Calculated formation energy and mean nearest-neighbour distance for crystals of space group C2/m

For 15 crystals of space group C2/m, we calculated the formation energy and mean nearest-neighbour distance with PBEsol in CP2K, and the results are collected below. The column for mean atomic mass is derived from the formula alone and is not a calculated result.

```
crystal     formation energy (eV/atom)  mean nearest-neighbour distance (Å)  mean atomic mass (u)
MgNb2O6                        -2.6985                               1.8843                 34.01
AlWO4                          -2.6005                               1.9022                 45.80
Li3Al2GaO6                     -2.5350                               1.9762                 20.04
Cd2Sb2O7                       -1.0455                               1.9969                 52.76
W2S3O3                         -1.1561                               2.0038                 63.98
TaSN                           -0.9610                               2.0679                 75.67
Mo6C5                          -0.0169                               2.1347                 57.80
Hf2WSnS8                       -1.0588                               2.4606                 76.33
HfTi3Se8                       -1.0310                               2.5231                 79.49
Mo2As3                         -0.2358                               2.5278                 83.33
Nb2As3                         -0.4311                               2.5880                 82.12
W2MoSi6                        -0.4443                               2.5941                 70.24
Na3LuY2S6                      -1.9383                               2.7355                 51.18
Sn3Te2Se                       -0.3521                               3.0754                115.05
K2BiSbTe4                      -0.5672                               3.2188                114.92
```

Of all the entries, K2BiSbTe4 comes out with the largest mean nearest-neighbour distance (3.2188 Å) and MgNb2O6 with the smallest mean nearest-neighbour distance (1.8843 Å). The mean nearest-neighbour distance and the mean atomic mass go roughly together in this table, in that a larger mean nearest-neighbour distance usually comes with a higher mean atomic mass. One exception is Na3LuY2S6 against TaSN: Na3LuY2S6 has the larger mean nearest-neighbour distance (2.7355 Å against 2.0679 Å), yet its mean atomic mass is lower, at 51.18 u compared with 75.67 u. Li3Al2GaO6 and W2S3O3 have almost the same mean nearest-neighbour distance (1.9762 Å and 2.0038 Å), but their mean atomic mass differs clearly: 20.04 u against 63.98 u.